## Calculated lattice parameter a, formation energy and maximum zone-centre phonon frequency without LO shift for crystals of space group I-4m2 that contain tellurium

Listed here are the lattice parameter a, formation energy and maximum zone-centre phonon frequency without LO shift of 14 crystals of space group I-4m2 that contain tellurium. All values were obtained from SevenNet-l3i5 calculations run in SevenNet 0.13.0.

| crystal | a (Å) | formation energy (eV/atom) | max. phonon at Γ, no LO shift (cm⁻¹) |
|---|---|---|---|
| GeBi2Te4 | 6.267 | −0.0935 | 106.8 |
| CdHg4Te5 | 4.709 | −0.2327 | 134.0 |
| Hg5Te4Se | 4.664 | −0.1759 | 134.5 |
| GeBi2Te2Se2 | 6.101 | −0.1557 | 136.3 |
| CdHg2Te2Se | 4.627 | −0.2769 | 144.0 |
| GeSb2Te2Se2 | 5.999 | −0.1020 | 148.7 |
| Sc2GeTe4 | 5.892 | −0.8198 | 183.3 |
| Zn5Te4Se | 4.316 | −0.5225 | 190.8 |
| MgHg2Te3 | 4.690 | −0.4013 | 231.9 |
| MgHg2Te2Se | 4.606 | −0.4101 | 240.7 |
| Zn3Te2S | 4.211 | −0.5488 | 249.8 |
| Zn5TeS4 | 3.941 | −0.7151 | 295.2 |
| BeHg2Te2Se | 4.322 | −0.2289 | 415.3 |
| Be4HgTe5 | 4.093 | −0.3176 | 462.4 |

Maximum zone-centre phonon frequency without LO shift and lattice parameter a run roughly against each other: the crystals with a higher maximum zone-centre phonon frequency without LO shift mostly have a smaller lattice parameter a. Exceptions exist, such as GeSb2Te2Se2 compared with Hg5Te4Se. The maximum zone-centre phonon frequency without LO shift of GeSb2Te2Se2 (148.7 cm⁻¹) is higher than that of Hg5Te4Se (134.5 cm⁻¹), but its lattice parameter a (5.999 Å) is larger than 4.664 Å. Although the maximum zone-centre phonon frequency without LO shift is nearly equal for Hg5Te4Se (134.5 cm⁻¹) and GeBi2Te2Se2 (136.3 cm⁻¹), their lattice parameter a differs clearly: 4.664 Å against 6.101 Å. Of all entries, Be4HgTe5 has the highest maximum zone-centre phonon frequency without LO shift, at 462.4 cm⁻¹, while GeBi2Te4 has the lowest maximum zone-centre phonon frequency without LO shift, at 106.8 cm⁻¹. The mean maximum zone-centre phonon frequency without LO shift is 143.8 cm⁻¹ for the 4 crystals that contain germanium and 249.9 cm⁻¹ for all others in the table.